Results for crystals that contain gold: Young's modulus, longitudinal speed of sound and transverse speed of sound

The table below lists the Young's modulus, longitudinal speed of sound and transverse speed of sound of 8 crystals that contain gold, calculated with PBEsol in ABINIT.

| crystal | structure | Young's modulus (GPa) | longitudinal speed of sound (km/s) | transverse speed of sound (km/s) |
|---|---|---|---|---|
| K2AuSb | Cmcm | 23.0 | 2.474 | 1.33 |
| CsAu | CsCl type | 20.8 | 1.848 | 1.03 |
| Na3AuO | Pm-3m | 53.9 | 3.568 | 2.09 |
| Rb3AuO | Pm-3m | 26.1 | 2.602 | 1.47 |
| Au2O | Pn-3m | 7.2 | 3.034 | 0.43 |
| LuAu | CsCl type | 111.5 | 3.333 | 1.69 |
| K2AuP | Cmcm | 30.2 | 2.941 | 1.58 |
| Li3AuO | Pm-3m | 89.9 | 4.016 | 2.36 |

Of all entries, LuAu shows the highest Young's modulus and Au2O the lowest, with values of 111.5 GPa and 7.2 GPa. A crystal with a higher Young's modulus usually also has a higher transverse speed of sound, with some exceptions. The comparison of LuAu with Na3AuO departs from the trend: the Young's modulus is 111.5 GPa for LuAu and 53.9 GPa for Na3AuO, but the transverse speed of sound is 1.69 km/s and 2.09 km/s, so LuAu has the lower value.